The calculations covered 11 crystals that contain thallium. They were done in MACE with MACE-MPA-0. The table records the Young's modulus, density and Debye temperature for each.

```
crystal             Young's modulus (GPa)  density (g/cm³)  elastic Debye temperature (K)
TlCuTe2 (P-4m2)                      28.7             6.68                            132
TlSn2SbO6 (Amm2)                    128.4             7.57                            349
LuTlSeS (R3m)                        63.8             7.53                            204
CsRbTl2Bi4O8 (C2)                    15.2             6.36                            107
TaNbTl6Se8 (P-43m)                   19.4             7.11                            107
Tl2CuAgS4 (I-4)                      38.7             5.99                            178
TlCuS2 (P-4m2)                       47.0             6.01                            200
TlBO3 (R-3c)                        107.0             7.24                            343
TlAuP2 (R3m)                         29.3             7.81                            134
YTl3 (Cu3Au type)                    56.5            10.68                            157
Hf2InTlO6 (Amm2)                     57.8             6.22                            229
```

The 4 crystals that contain oxygen had a mean Debye temperature of 257 K. The others averaged 159 K. We saw a tendency in the table. Where the Debye temperature was higher, the Young's modulus was mostly higher too. Tl2CuAgS4 went against this. Its Debye temperature was higher than that of YTl3 (178 K against 157 K). Yet its Young's modulus was lower: 38.7 GPa against 56.5 GPa.